Table of change in volume per atom and distance to the site's neighbours for point defects in crystals that contain germanium

Change in volume per atom and distance to the site's neighbours of 14 point defects in crystals that contain germanium, from PET-OMat-S calculations in UPET 0.3.1.

```
crystal      crystal structure                      defect  change in volume (%)  mean distance to neighbours (Å)
Ge5Sn3                   P-43m                     16.7% C                −8.975                            2.181
MgGeN2                    P3m1  Al-doped, cell of 36 atoms                −0.472                            1.801
Ti4Si7Ge                    C2                    4.76% Al                 0.561                            2.715
TiGe3O8                   C2/m                     6.25% N                 0.748                            1.958
Pt4SiGe3                    Pm                      25% Ag                 4.074                            2.819
MgGeP2                   I-42d  Ga-doped, cell of 32 atoms                −0.857                            2.458
Si2Ge13Sn                 P3m1   P-doped, cell of 48 atoms                −0.387                            2.498
Si5Ge                    P-3m1   P-doped, cell of 48 atoms                −0.720                            2.366
Co4Si3Ge                    R3  Cu-doped, cell of 32 atoms                −0.445                            2.569
CrCuGe2O6                   R3  Co-doped, cell of 40 atoms                 0.056                            2.137
Ge2Sn4Te5Se               P3m1  Ag-doped, cell of 36 atoms                −1.835                            3.130
GeSn3C2                 P6_3mc                    16.7% Ga                −4.686                            2.159
SiGe                      R-3m   S-doped, cell of 32 atoms                 0.243                            2.531
MnGaGe                  P4/nmm  Zn-doped, cell of 24 atoms                −0.271                            2.675
```

Change in volume per atom and distance to the site's neighbours show no clear relation in this table.